## Computed elastic constant C44, elastic constant C13 and Young's modulus for crystals that contain boron

For 17 crystals that contain boron, the elastic constant C44, elastic constant C13 and Young's modulus were calculated in VASP with PBEsol, and the table collects the results. The mean atomic mass followed directly from the chemical formula. The calculations gave no answer on whether each of these crystals can be made. Some have been described only on paper.

| crystal | structure | mean atomic mass (u) | C44 (GPa) | C13 (GPa) | Young's modulus (GPa) |
|---|---|---|---|---|---|
| Sr2BN2Cl | R-3m | 41.59 | 12 | 33 | 46.8 |
| InBSb2 | P3m1 | 92.29 | 21 | 45 | 57.5 |
| InB2SbP2 | P3m1 | 53.36 | 47 | 54 | 118.7 |
| AlB2Sb3 | I-4m2 | 68.98 | 57 | 54 | 127.3 |
| BPO4 | I-4 | 17.63 | 61 | 43 | 131.6 |
| InBO3 | R-3c | 34.73 | 68 | 114 | 188.5 |
| AlB3P4 | P3m1 | 22.91 | 74 | 57 | 216.4 |
| InB4Sb4P | I-4 | 67.61 | 81 | 58 | 165.1 |
| GaB5As3P3 | P3m1 | 36.79 | 83 | 58 | 220.0 |
| AlBP2 | P-4m2 | 24.93 | 88 | 74 | 183.9 |
| HfTaB2 | P4/mmm | 95.27 | 103 | 79 | 342.1 |
| B3AsPN | P3m1 | 25.39 | 120 | 66 | 235.7 |
| B4AsP3 | I-42m | 26.39 | 177 | 79 | 350.5 |
| GaInB2N4 | I-4 | 32.77 | 202 | 188 | 374.3 |
| AlBN2 | P-4m2 | 16.45 | 213 | 173 | 438.2 |
| MoB | I4_1/amd | 53.38 | 227 | 197 | 534.9 |
| HfTi3B8 | P6/mmm | 34.05 | 269 | 117 | 590.9 |

The Young's modulus ranged from 46.8 GPa for Sr2BN2Cl to 590.9 GPa for HfTi3B8. A higher Young's modulus tended to go with a higher elastic constant C44. A counterexample was InBO3 compared with InB4Sb4P. Its Young's modulus of 188.5 GPa exceeded the 165.1 GPa of InB4Sb4P, but its elastic constant C44 of 68 GPa was lower than the 81 GPa of InB4Sb4P.